# A survey of Young's modulus and elastic constant C11 in crystals of space group P-6m2

Calculations with PET-OMat-S in UPET 0.3.1 supplied the Young's modulus and elastic constant C11 for the 16 crystals of space group P-6m2 listed here. Unlike the other columns, the mean atomic mass was not calculated but derived from each formula.

```
crystal     Young's modulus (GPa)  mean atomic mass (u)  C11 (GPa)
Al7Co                       31.11                  31.0        132
SrAlPt                      39.97                 103.2         99
Y2Se2S                      44.29                  73.6         89
CaYMg4                      47.75                  37.7         64
Y2Mn2N3Cl3                  52.20                  43.6        123
Cd3Ge3B2C2                  58.75                  60.1        147
Ba2AgAuP2                   78.74                 106.9        113
FePd9                      111.66                 101.4        218
Ni2CuMo                    127.85                  69.2        229
Cr3Fe3Pb2                  133.21                  92.2        162
Al2Ni7Si2                  168.27                  47.4        287
VBC                        251.23                  24.6        624
Co2NiRu                    258.37                  69.4        347
Co4WMo                     274.32                  85.9        373
ZrVN2                      294.79                  42.5        426
VMoN2                      493.67                  43.7        592
```

Among these crystals, VBC has the highest elastic constant C11, at 624 GPa, and CaYMg4 the lowest, at 64 GPa. There is a general tendency for the Young's modulus to be higher where the elastic constant C11 is higher. One departure from the rule concerns Al7Co and CaYMg4. Although Al7Co has the higher elastic constant C11 (132 GPa, compared with 64 GPa), its Young's modulus of 31.11 GPa is lower than the 47.75 GPa of CaYMg4. Separating out the 3 crystals that contain vanadium gives an average elastic constant C11 of 547 GPa for this group and 183 GPa for all others.